# Computed maximum zone-centre phonon frequency without LO shift, density, minimum optical phonon frequency and formation energy of crystals that contain copper

This table covers 9 crystals that contain copper. Its columns show the maximum zone-centre phonon frequency without LO shift, density, minimum optical phonon frequency and formation energy. Each value is the result of a calculation with PBEsol, done in the unnamed plane-wave code.

```
crystal                max. phonon at Γ, no LO shift (cm⁻¹)  density (g/cm³)  min. optical phonon at Γ (cm⁻¹)  formation energy (eV/atom)
In2CuRh (P4/mmm)                                      177.6            10.09                            102.9                       −0.16
InCu6Sn (Fm-3m)                                       228.8             9.32                             75.9                        0.03
AlCuAg (C2/m)                                         286.2             7.65                             76.7                       −0.08
AlCuAg (half-Heusler)                                 243.4             6.65                            174.1                        0.10
Cu4SeO (P-43m)                                        601.8             5.71                            −33.5                       −0.09
CuAgCl2 (R-3m)                                        218.1             5.67                            −42.8                       −0.34
NaCu7O4 (C2/m)                                        674.3             5.52                             31.7                       −0.50
Al12CuRu (Amm2)                                       424.1             3.71                            −32.7                       −0.14
CuSiSN (P6_3mc)                                      1261.6             3.04                           −157.3                        0.49
```

In most cases, the crystal with the higher maximum zone-centre phonon frequency without LO shift has the lower density. Not every crystal fits. AlCuAg (C2/m) has a higher maximum zone-centre phonon frequency without LO shift than CuAgCl2, 286.2 cm⁻¹ against 218.1 cm⁻¹. Yet its density is higher, 7.65 g/cm³ against 5.67 g/cm³. At the top for density stands In2CuRh, with 10.09 g/cm³. At the bottom stands CuSiSN, with 3.04 g/cm³. Not every frequency in the table is a real one. The negative entries are imaginary frequencies. They signal that the structure is not stable in this arrangement.